**Computed c-axis thermal expansion coefficient at 300 K and lattice parameter a of crystals of space group P3m1 that contain phosphorus**

For 12 crystals of space group P3m1 that contain phosphorus, the c-axis thermal expansion coefficient at 300 K and lattice parameter a were calculated with PET-OMAD-S in UPET 0.3.1. The results are given below.

| crystal | c-axis thermal expansion coefficient at 300 K (×10⁻⁶/K) | a (Å) |
|---|---|---|
| AlGaSbP | -7 | 4.06 |
| Al2GaSb2P | 4 | 4.17 |
| AlGa2P3 | 5 | 3.84 |
| In2AsP | 7 | 4.22 |
| Al3Sb2P | 5 | 4.18 |
| Al2InP2N | 3 | 3.75 |
| Al2GaP3 | 4 | 3.86 |
| Al3As2P | 2 | 3.97 |
| GaInBP3 | 2 | 3.71 |
| In2PN | 14 | 3.82 |
| Ga3SbP2 | 1 | 3.99 |
| Al3SbP2 | 2 | 4.00 |

In this set, the c-axis thermal expansion coefficient at 300 K does not follow the lattice parameter a in any clear way. Averaged over the 4 crystals that contain indium, the c-axis thermal expansion coefficient at 300 K is 6 ×10⁻⁶/K. For the rest of the table the mean is 2 ×10⁻⁶/K. AlGa2P3 and In2PN have nearly the same lattice parameter a (3.84 Å and 3.82 Å) but clearly different c-axis thermal expansion coefficient at 300 K (5 ×10⁻⁶/K and 14 ×10⁻⁶/K).